For 10 crystals that contain oxygen, the band gaps were calculated with HSE06, using VASP, and are collected in the following table. The crystal structures had been relaxed with PBEsol before these calculations were made. The mean atomic mass is listed for reference. It follows from the formula and is not a result of the calculations.

| crystal | structure | mean atomic mass (u) | band gap (eV) |
|---|---|---|---|
| NaSbO3 | R-3 | 38.55 | 4.502 |
| KLaTiRuO6 | P4mm | 42.29 | 0.000 |
| Ba3Ge2B6O16 | P-1 | 32.52 | 6.243 |
| BaO2 | I4/mmm | 56.44 | 3.854 |
| HfTiO4 | P6_3 | 48.39 | 5.769 |
| ScHf2TaO8 | I-4 | 59.24 | 5.292 |
| HfTi3O8 | Immm | 37.51 | 3.543 |
| LiCuO | Cmme | 28.83 | 2.300 |
| SnSbClO2 | Cmcm | 61.58 | 2.348 |
| MgZn2CdSi2O8 | C2 | 32.26 | 4.434 |

No clear relation between the band gap and the mean atomic mass can be seen in this table. Of all crystals listed, Ba3Ge2B6O16 has the largest band gap, at 6.243 eV, and KLaTiRuO6 the smallest, at 0.000 eV.